We calculated band gaps for 10 crystals of three elements. The method was PBEsol. The program was PySCF. The results are listed below. The input structures had been relaxed with r2SCAN. Unlike the other columns, the mean atomic mass needs no calculation. It is fixed by the formula.

| crystal | band gap (eV) | mean atomic mass (u) |
|---|---|---|
| TaNbC (P3m1) | 0.0 | 95 |
| AlCuPd2 (P4/mmm) | 0.0 | 76 |
| CsK5S6 (Amm2) | 1.3 | 43 |
| KZnF3 (cubic perovskite) | 3.6 | 32 |
| SrSnSe3 (cubic perovskite) | 0.0 | 89 |
| ZnSnSe2 (P4/mmm) | 0.0 | 86 |
| Si5SnC6 (P3m1) | 0.8 | 28 |
| NbO2F (P4/mmm) | 0.8 | 36 |
| ZrZnN2 (P3m1) | 2.0 | 46 |
| LiTaO3 (cubic perovskite) | 2.3 | 47 |

For the 3 crystals that contain tin, the band gap averages 0.3 eV. For all others it averages 1.4 eV. A larger band gap tends to go with a lower mean atomic mass. LiTaO3 and Si5SnC6 run against this tendency. The band gap of LiTaO3 is larger, at 2.3 eV against 0.8 eV. Yet its mean atomic mass is higher, at 47 u against 28 u. ZrZnN2 and NbO2F are a further exception. ZrZnN2 has the larger band gap, at 2.0 eV against 0.8 eV. Its mean atomic mass is still higher, at 46 u against 36 u.